In what follows, 9 crystals that contain niobium are compared by their volume per atom, formation energy and density of states near the Fermi level, all calculated with optB86b-vdW in VASP.

| crystal | volume per atom (Å³) | formation energy (eV/atom) | DOS within 0.2 eV of the Fermi level (states/eV per atom) |
|---|---|---|---|
| TiTaNb2N4 (P4/mmm) | 10.548 | -1.291 | 0.5 |
| NbN (P6_3/mmc) | 10.983 | -1.081 | 0.6 |
| Ta2NbCN2 (P3m1) | 11.024 | -1.035 | 0.4 |
| Nb3CN2 (Amm2) | 11.881 | -0.916 | 0.3 |
| Nb5C2N3 (P-6m2) | 11.246 | -0.877 | 0.5 |
| Ta5NbC3 (P31m) | 13.870 | -0.632 | 0.3 |
| NbIr (P4/mmm) | 15.843 | -0.556 | 0.8 |
| Nb5Mo3 (P4/mmm) | 16.977 | -0.099 | 0.8 |
| TaNbMo2 (P2/m) | 16.577 | -0.095 | 0.7 |

Of the crystals listed, Nb5Mo3 has the largest volume per atom, 16.977 Å³, and TiTaNb2N4 the smallest, 10.548 Å³. A higher formation energy is, for the most part, accompanied by a larger volume per atom. For Nb5C2N3, the formation energy of -0.877 eV/atom exceeds the -0.916 eV/atom of Nb3CN2, yet its volume per atom is smaller, 11.246 Å³ against 11.881 Å³, contrary to the trend. The 5 crystals that contain nitrogen have a mean volume per atom of 11.136 Å³, the others one of 15.817 Å³.